## Calculated minimum direct gap and surface energy of films that contain titanium

For 10 films that contain titanium, the minimum direct gap and surface energy are given in the following table. The values were obtained from calculations with r2SCAN in the unnamed plane-wave code.

| crystal | crystal structure | film | minimum direct gap (eV) | surface energy (J/m²) |
|---|---|---|---|---|
| TiSiC2(11-20) | P3m1 | 8.0 Å | 0.92 | 2.1 |
| Sr2ZrTiO6(100) | I4/m | 8.5 Å | 3.36 | 1.2 |
| TiNiGe(110) | half-Heusler | 11.9 Å | 0.29 | 2.4 |
| TiO2(110) | C2/m | 3.6 Å | 3.65 | 0.7 |
| BaTiAg2S4(010) | I222 | 7.0 Å | 1.52 | 0.3 |
| SrTiO3(100) | I4/mcm | 8.2 Å | 2.83 | 1.2 |
| Ti3Pb2O8(110) | C2/m | 5.3 Å | 3.17 | 0.7 |
| Li2TiF6(001) | P4_2/mnm | 13.6 Å | 5.17 | 0.3 |
| TiZnO3(010) | Pna2_1 | 10.2 Å | 3.07 | 1.3 |
| K2TiF6(10-10) | P-3m1 | 14.8 Å | 5.45 | 0.2 |

A higher surface energy mostly goes with a smaller minimum direct gap in this table, but not in every case. The trend does not hold everywhere. Compared with BaTiAg2S4(010), Sr2ZrTiO6(100) has a higher surface energy (1.2 J/m² against 0.3 J/m²), but its minimum direct gap is larger (3.36 eV against 1.52 eV). The lowest surface energy in this set, 0.2 J/m², belongs to K2TiF6(10-10), and the highest surface energy, 2.4 J/m², belongs to TiNiGe(110).